This table contains the density of states near the Fermi level and distance to the site's neighbours of 18 boron-doped crystals. All values were obtained from calculations with PBE in VASP.

| crystal | crystal structure | defect | DOS within 0.4 eV of the Fermi level (states/eV per atom) | mean distance to neighbours (Å) |
|---|---|---|---|---|
| Li2F | CdI2 type | B-doped, cell of 27 atoms | 0.157 | 2.1959 |
| NbMoCN | P3m1 | B-doped, cell of 36 atoms | 0.383 | 2.2090 |
| NbAlWC | P-6m2 | B-doped, cell of 32 atoms | 0.433 | 2.1781 |
| TaC | I4/mmm | B-doped, −1.6% biaxial strain in the (001) plane, cell of 32 atoms | 0.316 | 2.2271 |
| V3CN2 | P-3m1 | B-doped, cell of 24 atoms | 0.718 | 2.0958 |
| HfNbAlC | P-3m1 | B-doped, cell of 32 atoms | 0.352 | 2.2356 |
| CaN2 | I4/mmm | B-doped, cell of 24 atoms | 0.459 | 1.3031 |
| MoN | P6_3mc | B-doped, cell of 32 atoms | 0.461 | 2.1879 |
| WSiC2 | P6_3mc | B-doped, cell of 32 atoms | 0.379 | 2.1032 |
| Al2Cu | CdI2 type | B-doped, cell of 27 atoms | 0.282 | 2.7644 |
| Zr6CN3 | R3 | B-doped, cell of 30 atoms | 0.591 | 2.3765 |
| Si4GeC3 | P-43m | B-doped, cell of 32 atoms | 0.176 | 1.9283 |
| Zr3HfN4 | P-6m2 | B-doped, cell of 32 atoms | 0.277 | 2.3175 |
| Si3C2 | R-3m | B-doped, cell of 40 atoms | 0.101 | 1.9536 |
| WMo3N4 | P-3m1 | B-doped, cell of 32 atoms | 0.382 | 2.1930 |
| HfTi2N3 | P-3m1 | B-doped, cell of 24 atoms | 0.369 | 2.2127 |
| Nb2C | CdI2 type | B-doped, cell of 27 atoms | 0.536 | 2.2349 |
| Ta3CN2 | R32 | B-doped, cell of 24 atoms | 0.535 | 2.2673 |

Of the crystals in the table, B-doped V3CN2 has the highest density of states near the Fermi level (0.718 states/eV per atom) and B-doped Si3C2 the lowest (0.101 states/eV per atom). For the crystals considered here, the density of states near the Fermi level and the distance to the site's neighbours vary largely independently of each other. Averaged over the 3 crystals that contain silicon, the density of states near the Fermi level is 0.219 states/eV per atom. For the others, the mean is 0.417 states/eV per atom.